This table covers 10 crystals that contain palladium. It gives their density and mean nearest-neighbour distance, calculated with PW91. The program was SIESTA 5.4.2. Mean atomic mass comes from the chemical formula alone, not from the calculations.

```
crystal,mean atomic mass (u),density (g/cm³),mean nearest-neighbour distance (Å)
MnCoPdPt5 (Pmm2),149.46,16.70,2.713
MnNiPdPt (Pmmm),103.78,12.32,2.685
NiPd (R-3m),82.56,10.32,2.627
CuPd2Sn (P-6m2),98.77,8.79,2.649
MnPd (R-3m),80.68,8.74,2.695
CaPd5 (P6/mmm),95.36,8.64,2.750
Ni2PdPtSi4 (Pm),66.40,7.94,2.357
PdTe2 (Pa-3),120.54,7.92,2.777
HgPdP4 (Pc),71.82,6.26,2.320
Cs2HgPdI6 (I4/mmm),133.42,5.08,3.042
```

In most cases a higher mean atomic mass goes with a larger mean nearest-neighbour distance. This is a tendency, not a law. Compare MnCoPdPt5 and PdTe2. The mean atomic mass of MnCoPdPt5 is higher: 149.46 u against 120.54 u. But its mean nearest-neighbour distance is smaller: 2.713 Å against 2.777 Å. The largest mean nearest-neighbour distance belongs to Cs2HgPdI6, at 3.042 Å. The smallest mean nearest-neighbour distance belongs to HgPdP4, at 2.320 Å.